# Crystals that contain aluminium: Young's modulus and entropy at 298 K

The calculations cover 17 crystals that contain aluminium. They were run with PET-OMAD-S in UPET. The table collects the resulting Young's modulus and entropy at 298 K.

| crystal | Young's modulus (GPa) | entropy at 298 K (J/(K·mol of atoms)) |
|---|---|---|
| Al3In (Cu3Au type) | 46.2 | 37.20 |
| AlCuRu (half-Heusler) | 53.5 | 32.73 |
| ScAlAu2 (Heusler) | 72.2 | 43.62 |
| Ga3AlAs4 (R3m) | 93.2 | 32.14 |
| ScAlCu2 (Heusler) | 118.8 | 32.30 |
| Al2CuAg (P2/m) | 134.3 | 31.89 |
| AlNiCu2 (P2/m) | 147.5 | 28.97 |
| AlCu3Rh2O6 (C2/m) | 152.5 | 18.94 |
| AlNi (Pmmn) | 163.8 | 25.71 |
| Sc3AlN4 (Imm2) | 199.2 | 15.06 |
| AlB3P4 (P-43m) | 215.3 | 13.84 |
| Al5Mo (P6_322) | 224.9 | 23.00 |
| Al5W (P6_322) | 241.8 | 23.90 |
| AlCuIr2 (P4/mmm) | 262.4 | 31.52 |
| HfAl3B8 (P6/mmm) | 291.6 | 13.20 |
| AlMoB (Cmcm) | 343.3 | 17.34 |
| Zr2AlB6 (R-3m) | 413.8 | 12.95 |

- The highest Young's modulus in the table is that of Zr2AlB6. The lowest is that of Al3In.
- A higher Young's modulus usually means a lower entropy at 298 K in this table. The link is a tendency, not an exact one.
- AlCuIr2 and AlCu3Rh2O6 do not fit the tendency. AlCuIr2 has a higher Young's modulus (262.4 GPa, against 152.5 GPa for AlCu3Rh2O6). Its entropy at 298 K is higher all the same (31.52 J/(K·mol of atoms), against 18.94 J/(K·mol of atoms)).
- The 4 crystals that contain boron have a mean Young's modulus of 316.0 GPa. The others have a mean of 146.9 GPa.